The table lists 14 crystals that contain titanium together with their Debye temperature and shear modulus, calculated with PET-OMat-S in UPET.

```
crystal	structure	elastic Debye temperature (K)	shear modulus (GPa)
TiAl2Co2	I4/mmm	505	71
Ti3NbSi4	Pmm2	503	67
ZrTiSiGe	Pmmm	291	29
Ba2TiSnO6	Fm-3m	513	89
ZrHf2TiN4	P2/m	545	138
TiNbMo2	Cmmm	294	41
HfTi5Ga4	P4/m	397	65
TiTaCu2	Pmmm	272	40
SrTiO3	cubic perovskite	666	107
TiV2W	Heusler	258	33
ZrTiAg	P4/nmm	267	32
Ti3CoNi4Si4	Pm	495	72
Hf4TiB5	Immm	364	68
TiZn2	I4/mmm	369	49
```

The shear modulus and the Debye temperature tend to rise together across the table. A counterexample is provided by TiV2W and ZrTiSiGe. The shear modulus is 33 GPa for TiV2W and 29 GPa for ZrTiSiGe, so that of TiV2W is higher. The Debye temperature is 258 K for TiV2W and 291 K for ZrTiSiGe, so that of TiV2W is lower. Of the crystals listed, 3 contain hafnium. Their mean shear modulus is 90 GPa, while that of the others is 57 GPa.